Computed mean nearest-neighbour distance, effective electron mass and minimum optical phonon frequency for crystals of space group Cm

Calculation setup: PBEsol, code VASP 6.6.1. The table gives mean nearest-neighbour distance, effective electron mass and minimum optical phonon frequency for 10 crystals of space group Cm.

\begin{tabular}{lrrr}
\hline
crystal & mean nearest-neighbour distance (Å) & electron mass (mₑ) & min. optical phonon at Γ (cm⁻¹) \\
\hline
CaMg2CdSe4 & 2.6067 & 0.2 & 30 \\
Al2InAs2P & 2.4340 & 0.3 & 68 \\
CaZn3O4 & 1.9950 & 0.2 & 86 \\
Cd3TeSeS & 2.5949 & 0.1 & 38 \\
AlGa2As2P & 2.3918 & 0.1 & 82 \\
In2SiGeO7 & 1.7635 & 0.3 & 104 \\
GaB4P5 & 1.9971 & 0.3 & 108 \\
AlSbP2 & 2.4202 & 0.2 & 40 \\
Si2GeSn3N8 & 1.9156 & 0.3 & 99 \\
AlInO3 & 1.8977 & 0.3 & 98 \\
\hline
\end{tabular}

There is an inverse tendency between minimum optical phonon frequency and mean nearest-neighbour distance. Where the minimum optical phonon frequency is higher, the mean nearest-neighbour distance is mostly smaller. GaB4P5 and AlInO3 do not fit the tendency. The minimum optical phonon frequency of GaB4P5 is higher (108 cm⁻¹ against 98 cm⁻¹), while its mean nearest-neighbour distance is larger (1.9971 Å against 1.8977 Å).

These results don't establish that all the crystals can be made. A few exist only on paper.